Calculated maximum atomic spin moment and gap between filled and empty levels for point defects in crystals that contain nitrogen

The table gives calculated values of the maximum atomic spin moment and gap between filled and empty levels for 12 point defects in crystals that contain nitrogen. The calculations were done in the unnamed code with HSE06. The crystal structures used here had been relaxed beforehand with a different method, PBEsol.

```
crystal     crystal structure                                                               defect  max. spin moment of an atom (μB)  gap between filled and empty levels (eV)
GaN                  wurtzite                                           Eu-doped, cell of 36 atoms                              5.95                                     2.685
AgBC4N4                 P-43m                                           Al-doped, cell of 40 atoms                              0.65                                     2.617
Ga3AlN4                    Cm                           Ga vacancy (site 2 of 3), cell of 31 atoms                              0.59                                     1.269
ScGaN2                   R-3m                                         Ga vacancy, cell of 27 atoms                              0.34                                     0.000
Sn3N4                    P31c                                           Ga-doped, cell of 28 atoms                              0.29                                     0.000
MgScGaSnN4                 Pm  Si-doped, +3.6% biaxial strain in the (100) plane, cell of 32 atoms                              0.23                                     1.014
ScAl2N3                P6_3mc                                           Hg-doped, cell of 36 atoms                              0.22                                     0.000
B6PN5                    P31m                            B vacancy (next to 3 N), cell of 35 atoms                              0.21                                     0.941
Mg3ZnSi4N8                 P1                                     N interstitial, cell of 33 atoms                              0.20                                     2.194
LaN3O6                    R3m                                                              16.7% C                              0.18                                     2.872
Si3N4                  P6_3/m                                           Sb-doped, cell of 42 atoms                              0.16                                     1.320
ScInN2                 P4/mmm                                         Sc vacancy, cell of 31 atoms                              0.13                                     0.000
```

Looking at the maximum atomic spin moment, the two ends of the range are Eu-doped GaN with 5.95 μB and the Sc vacancy in ScInN2 with 0.13 μB. In this table, there is no clear relation between the maximum atomic spin moment and the gap between filled and empty levels. For the crystals that contain gallium, 4 in total, the mean maximum atomic spin moment is 1.78 μB. For the rest it is 0.26 μB.